The table lists the densities of 13 crystals of space group Cmmm, calculated with PBE in VASP. Unlike the other columns, the mean atomic mass comes from the formula alone. Compared with measurement, PBE usually gives slightly larger volumes and hence slightly lower densities.

| crystal | mean atomic mass (u) | density (g/cm³) |
|---|---|---|
| Ir4W | 190.5 | 17.9 |
| OsH2 | 64.1 | 13.9 |
| Ta2N | 125.3 | 11.8 |
| Hf2TaN4 | 84.9 | 11.1 |
| Ag | 107.9 | 9.3 |
| Sm3H | 113.0 | 7.3 |
| NbVTe4 | 109.0 | 6.8 |
| Cd4Se | 105.7 | 6.5 |
| ZrF3 | 37.1 | 6.0 |
| MgTi2N | 33.5 | 3.7 |
| Si3C | 24.1 | 3.3 |
| Si3Ge2 | 45.9 | 3.3 |
| Al3Si2I | 44.0 | 2.5 |

Where the density is higher, the mean atomic mass is mostly higher as well. OsH2 and Sm3H run against the tendency. OsH2 has the higher density, 13.9 g/cm³ against 7.3 g/cm³, yet the lower mean atomic mass, 64.1 u against 113.0 u. Sm3H has heavier atoms than OsH2 but is still less dense, since its volume per atom of 25.79 Å³ exceeds the 7.67 Å³ of OsH2. Of the crystals, 3 contain silicon. Their mean density is 3.0 g/cm³, against 9.4 g/cm³ for the rest.